Crystals of four elements and their volume per atom and density of states near the Fermi level

For 17 crystals of four elements, the table gives volume per atom and density of states near the Fermi level. The values come from PBEsol calculations run in VASP 6.6.1.

| crystal | volume per atom (Å³) | DOS within 0.2 eV of the Fermi level (states/eV per atom) |
|---|---|---|
| MgCdB2C2 (Pmm2) | 11.2 | 0.2 |
| InAuSeS (P4mm) | 20.6 | 0.2 |
| SrLaCuO4 (I4mm) | 12.9 | 0.3 |
| Al4NiAgIr2 (Cmmm) | 13.6 | 0.3 |
| GaIn2AuP4 (Pmm2) | 22.8 | 0.4 |
| HfWMo2N2 (P4mm) | 12.3 | 0.4 |
| FeCu2SnS4 (I-42m) | 19.0 | 0.4 |
| Nb4BCS2 (P-3m1) | 13.6 | 0.4 |
| Ni2CuAuSn4 (P2/m) | 18.4 | 0.4 |
| La2VFeO6 (P4/mmm) | 11.2 | 0.5 |
| HfMo4CN4 (Imm2) | 10.4 | 0.5 |
| BaNi2BiAs (I4mm) | 21.7 | 0.7 |
| Fe5Co2NiPt2 (P4/mmm) | 11.9 | 0.8 |
| MnFePdPt (Cmmm) | 13.8 | 1.0 |
| FeCo3Ni3Pd (P-4m2) | 11.0 | 1.1 |
| Mn2CoNi4Pd (Pmmm) | 11.3 | 1.1 |
| ErYCdAg (F-43m) | 24.0 | 1.8 |

Across these crystals, knowing the density of states near the Fermi level says little about the volume per atom.